### Values of surface energy and net spin moment per atom for a set of films that contain iron

Each row of the table is one of 12 films that contain iron. The surface energy and net spin moment per atom are given for each. The calculations used PBE and were run in VASP 6.6.1.

```
crystal          crystal structure    film  surface energy (J/m²)  net moment per atom (μB)
FeNiB2(010)                   Amm2   8.7 Å                    2.9                       0.3
FeNi(100)                   P4/nmm   5.0 Å                    2.4                       1.7
CrFeCoSi(110)                F-43m   4.0 Å                    2.3                       1.5
Fe3Si(110)                   Fm-3m   4.0 Å                    2.2                       1.7
Fe2CoPt(010)                  Immm   6.4 Å                    1.9                       2.0
MnFe2CoNi2(001)               P2/m  18.3 Å                    1.8                       2.0
Fe3Pd(010)                    Cmmm   4.2 Å                    1.8                       2.2
FePd(110)                   P4/mmm   9.6 Å                    1.8                       1.7
Fe3Co2Pt(100)                 P2/m   6.3 Å                    1.7                       2.1
FeGe(10-10)                 P6/mmm  11.5 Å                    1.3                       0.8
FeHgPt2(110)                P4/mmm   6.1 Å                    1.3                       0.9
FeSb(11-20)              NiAs type   8.0 Å                    1.2                       1.0
```

In this set, Fe3Pd(010) has the largest net spin moment per atom: 2.2 μB. FeNiB2(010) lies at the other end, with 0.3 μB. In this table, knowing the surface energy of a crystal tells you little about its net spin moment per atom. The two are not clearly linked.